For 14 boron interstitials, we calculated the defect formation energy and maximum shift of a host atom with PET-OMat-S, using UPET. The results are collected in the table.

```
crystal     crystal structure                                                                    defect  defect formation energy (eV)  max. shift of a host atom (Å)
ZrB2                   P6/mmm                                          B interstitial, cell of 25 atoms                           7.1                           0.71
BP                zinc blende                                          B interstitial, cell of 55 atoms                           5.3                           0.74
Hf2Ta3NbN6              P-6m2                                          B interstitial, cell of 49 atoms                           3.5                           1.56
CoSi                    P2_13                                          B interstitial, cell of 33 atoms                           3.0                           0.30
B2PN                      R3m                                          B interstitial, cell of 29 atoms                           2.1                           0.74
LaFe4Sb12                Im-3                                          B interstitial, cell of 35 atoms                           1.8                           0.51
YNbBe2Si2               P-3m1  B interstitial, +2% biaxial strain in the (0001) plane, cell of 25 atoms                           1.5                           0.27
Al5BP2N4                 P3m1                                          B interstitial, cell of 37 atoms                           1.2                           0.11
TiSi                     Pnma                                          B interstitial, cell of 33 atoms                           1.2                           0.24
YRh2              cubic Laves                                          B interstitial, cell of 25 atoms                           1.2                           0.64
HfTiSi3Ge                  C2                                          B interstitial, cell of 37 atoms                           1.0                           0.28
Hf3Ge2                 P4/mbm                                          B interstitial, cell of 31 atoms                          -0.1                           0.35
Zr2Co21B6               Fm-3m                                          B interstitial, cell of 30 atoms                          -0.2                           0.05
Hf                        hcp                                          B interstitial, cell of 37 atoms                          -0.3                           0.09
```

The maximum shift of a host atom ranges from 0.05 Å for the B interstitial in Zr2Co21B6 to 1.56 Å for the B interstitial in Hf2Ta3NbN6. On the whole, the defect formation energy rises with the maximum shift of a host atom: where the maximum shift of a host atom is larger, the defect formation energy is mostly higher too. One exception is the B interstitial in YRh2, whose maximum shift of a host atom of 0.64 Å is larger than the 0.30 Å of the B interstitial in CoSi, whilst its defect formation energy, 1.2 eV, is lower than 3.0 eV. On average, the maximum shift of a host atom is 0.80 Å for the 3 crystals that contain nitrogen. For the remaining crystals it is 0.38 Å.

Each defect is neutral. Atoms added or removed are exchanged with the pure elements, and the energies are given on that basis.